### Debye temperature, longitudinal speed of sound and volume per atom computed for crystals that contain niobium

For 11 crystals that contain niobium, Debye temperature, longitudinal speed of sound and volume per atom were calculated with MACE-MPA-0 using MACE. The results are given below. Unlike the other quantities, the mean atomic mass requires no calculation of the crystal. It is fixed by the formula.

| crystal | structure | elastic Debye temperature (K) | mean atomic mass (u) | longitudinal speed of sound (km/s) | volume per atom (Å³) |
|---|---|---|---|---|---|
| Ti3NbN4 | Cmmm | 741.79 | 36.6 | 8.6 | 9.87 |
| ScNbB2 | Pmc2_1 | 658.24 | 39.9 | 7.7 | 12.21 |
| NbAl5Co4 | P4/mmm | 583.77 | 46.4 | 7.3 | 12.56 |
| MgNb2O6 | Cmmm | 578.59 | 34.0 | 7.4 | 12.03 |
| ZrHfTi2NbN5 | Imm2 | 577.89 | 52.8 | 7.2 | 10.92 |
| TaNb7C4N4 | C2 | 530.18 | 58.5 | 7.4 | 11.30 |
| Hf2Ti2NbN5 | Cm | 527.61 | 61.6 | 6.6 | 10.79 |
| NbVNi6 | C2/m | 491.25 | 62.0 | 6.3 | 11.99 |
| TiTa2NbN4 | P2/m | 425.48 | 69.8 | 6.1 | 10.56 |
| TaNb4As5 | C2/m | 298.55 | 92.7 | 4.8 | 18.24 |
| Nb2Cd3As4 | P-43m | 191.46 | 91.4 | 3.6 | 24.75 |

In general, where the Debye temperature is higher, the longitudinal speed of sound is higher too. Compare NbAl5Co4 (Debye temperature 583.77 K, longitudinal speed of sound 7.3 km/s) with TaNb7C4N4 (Debye temperature 530.18 K, longitudinal speed of sound 7.4 km/s). Here the crystal with the higher Debye temperature has the lower longitudinal speed of sound.